### Table of mean nearest-neighbour distance, density and band gap: crystals of space group I4/mmm

Each row gives the calculated mean nearest-neighbour distance, density and band gap of one of 8 crystals of space group I4/mmm (rev-vdW-DF2, Quantum ESPRESSO).

```
crystal,mean nearest-neighbour distance (Å),density (g/cm³),band gap (eV)
InSe,2.68,6.4,0.000
Ti2Se2C,2.29,4.6,0.000
YC2,1.68,4.6,0.000
In,3.33,7.0,0.000
LiCl,2.47,1.7,5.450
LiI,2.83,3.5,3.822
LiBr,2.62,3.0,4.451
LiF,1.95,2.0,6.760
```

Crystals with a larger band gap mostly have a lower density. LiF goes against this: its band gap is larger than that of LiCl (6.760 eV against 5.450 eV), yet its density is higher (2.0 g/cm³ against 1.7 g/cm³). For the 4 crystals that contain lithium, the band gap averages 5.121 eV. For the others it averages 0.000 eV.